**Table: Poisson's ratio, shear modulus and bulk modulus of crystals of space group C2/c**

The following 9 crystals of space group C2/c were calculated with MACE-MPA-0 in MACE. The table gives their Poisson's ratio, shear modulus and bulk modulus.

| crystal | Poisson's ratio | shear modulus (GPa) | bulk modulus (GPa) |
|---|---|---|---|
| Zr2HfO | 0.327 | 57.69 | 147.37 |
| BaCuAgO2 | 0.361 | 15.66 | 51.09 |
| LaScO3 | 0.278 | 72.77 | 139.79 |
| PdAs2 | 0.305 | 36.28 | 81.15 |
| HfSi2O6 | 0.258 | 54.54 | 94.60 |
| Ti2CrN3 | 0.277 | 122.10 | 232.56 |
| ZrTi2N3 | 0.281 | 125.09 | 243.35 |
| NaSbO2 | 0.281 | 18.91 | 36.87 |
| ScInSi2O7 | 0.310 | 65.21 | 149.60 |

Ranked by shear modulus, the crystals largely follow the same ranking in bulk modulus, but the match is not exact. One exception is LaScO3 compared with Zr2HfO. Its shear modulus of 72.77 GPa exceeds the 57.69 GPa of Zr2HfO, while its bulk modulus of 139.79 GPa is lower than the 147.37 GPa of Zr2HfO. The 6 crystals that contain oxygen have a mean shear modulus of 47.46 GPa, against 94.49 GPa for the others. Of the crystals in the table, ZrTi2N3 has the highest shear modulus, at 125.09 GPa, and BaCuAgO2 has the lowest shear modulus, at 15.66 GPa.